The values in the table are not measured but calculated: density, formation energy and mean nearest-neighbour distance for 9 crystals of space group Pmm2 that contain palladium, obtained with PBEsol in VASP.

| crystal | density (g/cm³) | formation energy (eV/atom) | mean nearest-neighbour distance (Å) |
|---|---|---|---|
| Co6PdRu | 10.195 | 0.1373 | 2.44 |
| InPd5 | 11.537 | -0.1587 | 2.72 |
| Fe3CoNi7Pd | 9.359 | -0.0547 | 2.46 |
| Au2Pd2SnSb | 11.200 | -0.0250 | 2.67 |
| Co2Ni3PdRu2 | 10.666 | 0.1956 | 2.51 |
| PdIrSi2 | 10.790 | -0.6006 | 2.44 |
| HfTiZn2Cd2Pd2 | 9.929 | -0.2370 | 2.73 |
| Pd7PtSi4 | 10.368 | -0.6088 | 2.45 |
| NiPd2Pt | 14.084 | -0.0059 | 2.64 |

Comparing the density and the mean nearest-neighbour distance column, we find no clear trend between them.